**Reading a table of crystals that contain lanthanum: volume per atom, shear modulus and bulk modulus**

Consider the following 17 crystals that contain lanthanum. Their volume per atom, shear modulus and bulk modulus were calculated using SevenNet at the SevenNet-l3i5 level, and the results are given in the table.

| crystal | volume per atom (Å³) | shear modulus (GPa) | bulk modulus (GPa) |
|---|---|---|---|
| LaAlO3 (cubic perovskite) | 11.07 | 113.33 | 196.40 |
| La3TiAl2O9 (P4/mmm) | 11.56 | 90.81 | 194.12 |
| LaGa2BiO6 (P4/mmm) | 11.93 | 84.68 | 182.91 |
| NaLaZr2O6 (P4/mmm) | 14.38 | 68.25 | 157.37 |
| LaYTaNbO8 (P2) | 13.39 | 56.81 | 130.09 |
| LaNi2Pt3 (Cmmm) | 17.32 | 56.72 | 151.31 |
| La2Hf2O7 (Cmc2_1) | 14.81 | 55.91 | 112.62 |
| LaScBe2O5 (Cc) | 11.41 | 52.14 | 93.42 |
| KLaIrO4 (I4mm) | 14.27 | 47.92 | 121.86 |
| LaGaO3 (C2/m) | 15.32 | 43.47 | 114.13 |
| La2CoO4 (I4/mmm) | 13.89 | 38.40 | 122.51 |
| La2SeSO2 (Cmc2_1) | 20.32 | 33.58 | 80.75 |
| LaGaAu2O4 (C2/m) | 16.12 | 26.26 | 99.91 |
| CsLaBi2O7 (P4/mmm) | 18.15 | 25.65 | 57.61 |
| La2MnCoSiGe (Pmm2) | 20.59 | 21.33 | 57.08 |
| LaLuSO2 (P3m1) | 21.56 | 18.81 | 44.44 |
| La4BiSb (Cmcm) | 33.78 | 15.12 | 50.88 |

Looking down the volume per atom column, the values run from 11.07 Å³ for LaAlO3 up to 33.78 Å³ for La4BiSb. As a general tendency, where the volume per atom is larger, the shear modulus is lower. Compare LaNi2Pt3 with La2CoO4: LaNi2Pt3 has the larger volume per atom, 17.32 Å³ as against 13.89 Å³, and yet its shear modulus (56.72 GPa) is higher than that of La2CoO4 (38.40 GPa). Taking the 14 crystals that contain oxygen on their own, we find a mean volume per atom of 14.87 Å³. For the remainder the mean is 23.90 Å³.